Crystals of space group P3m1, with calculated elastic constant C33, volume per atom and longitudinal speed of sound

The table lists elastic constant C33, volume per atom and longitudinal speed of sound for 9 crystals of space group P3m1. All values were calculated with PET-MAD-S 1.6 in UPET.

| crystal | C33 (GPa) | volume per atom (Å³) | longitudinal speed of sound (km/s) |
|---|---|---|---|
| Al2GaSb3 | 97.53 | 29.34 | 4.31 |
| ZnHgTeSe | 95.37 | 29.02 | 3.29 |
| CdHgSeS | 83.29 | 27.51 | 3.35 |
| GaIn2B3Sb6 | 144.66 | 24.68 | 4.10 |
| Ga3SbAsP | 133.96 | 23.88 | 4.73 |
| Na2LiBr2Cl | 44.26 | 22.94 | 3.74 |
| Zn2BeS3 | 166.96 | 17.86 | 6.09 |
| HfMoC | 419.28 | 13.91 | 5.16 |
| HfTa2CN2 | 373.41 | 11.23 | 5.28 |

Al2GaSb3 has the largest volume per atom in the table, 29.34 Å³. HfTa2CN2 has the smallest volume per atom, 11.23 Å³. There is a tendency here. Crystals with a larger volume per atom usually have a lower longitudinal speed of sound. Al2GaSb3 goes against this: its volume per atom is larger than that of CdHgSeS (29.34 Å³ against 27.51 Å³), yet its longitudinal speed of sound is higher (4.31 km/s against 3.35 km/s).